Crystals that contain mercury and their volume per atom, Fermi velocity and maximum atomic spin moment

Calculations with the unnamed plane-wave code at the PBE level furnish the volume per atom, Fermi velocity and maximum atomic spin moment of the 11 crystals that contain mercury collected in the following table.

| crystal | volume per atom (Å³) | mean Fermi velocity (×10⁵ m/s) | max. spin moment of an atom (μB) |
|---|---|---|---|
| FeHgPt2 (P4/mmm) | 16.10 | 4.588 | 3.102 |
| GdAgHgPt (F-43m) | 21.17 | 6.096 | 6.959 |
| Mn2HgSn (Pmmm) | 18.03 | 3.326 | 3.513 |
| MnNi2Hg (Heusler) | 13.97 | 4.295 | 3.618 |
| GdMgHgPt (F-43m) | 21.44 | 6.584 | 6.968 |
| Mn2HgPb (P4/mmm) | 20.20 | 3.257 | 3.836 |
| Mn2HgSi (P4/mmm) | 14.25 | 3.321 | 2.342 |
| GdZnHgPt (F-43m) | 20.51 | 6.829 | 6.957 |
| MnHg (CsCl type) | 18.37 | 4.450 | 3.908 |
| GdCdHgPt (F-43m) | 21.82 | 6.554 | 6.970 |
| Mn2HgGe (Pmmm) | 15.80 | 2.911 | 2.971 |

On the whole, crystals with a larger maximum atomic spin moment also have a larger volume per atom, though the tendency is not without exceptions. Compare MnNi2Hg with FeHgPt2. With 3.618 μB against 3.102 μB, MnNi2Hg has a larger maximum atomic spin moment, yet its volume per atom of 13.97 Å³ is smaller than the 16.10 Å³ of FeHgPt2.